Crystals that contain tellurium: effective hole mass, formation energy, mean nearest-neighbour distance and density

10 crystals that contain tellurium. Columns: effective hole mass, formation energy, mean nearest-neighbour distance and density. Values calculated with PBE+D3(BJ), run in VASP 6.6.1.

```
crystal,hole mass (mₑ),formation energy (eV/atom),mean nearest-neighbour distance (Å),density (g/cm³)
WTeSe (P-6m2),0.58,-0.283,2.6326,9.839
WTeSe (R3m),0.96,-0.283,2.6048,9.791
W2TeSe3 (C2/m),0.96,-0.420,2.5659,9.655
WMoTeSe3 (C2/m),1.13,-0.496,2.5618,8.523
Mo4Te3Se5 (Cm),1.22,-0.513,2.5746,7.493
HgPbTeSe (P6_3mc),0.53,-0.083,2.8133,7.242
Bi3SbTe3SeS2 (Cm),0.22,-0.267,2.8354,7.112
AlGaIn2Te4 (P3m1),0.17,-0.272,2.7010,5.358
Sc4Te3Se3 (P2/m),0.27,-1.414,2.7052,5.120
Ga8TeSe7 (P3m1),0.27,-0.513,2.4733,5.104
```

Range of density: from 5.104 g/cm³ for Ga8TeSe7 to 9.839 g/cm³ for WTeSe (P-6m2). In most rows a higher density goes with a larger effective hole mass. WTeSe (P-6m2) vs Mo4Te3Se5: the density of WTeSe (P-6m2) is higher (9.839 g/cm³ vs 7.493 g/cm³), its effective hole mass smaller (0.58 mₑ vs 1.22 mₑ). Contrary to the trend. AlGaIn2Te4 against Ga8TeSe7 is a further case. The density of AlGaIn2Te4 is higher (5.358 g/cm³ against 5.104 g/cm³), while its effective hole mass, at 0.17 mₑ, is smaller than the 0.27 mₑ found for Ga8TeSe7. Averaged over the 4 crystals that contain tungsten, the density is 9.452 g/cm³. Over the rest it is 6.238 g/cm³.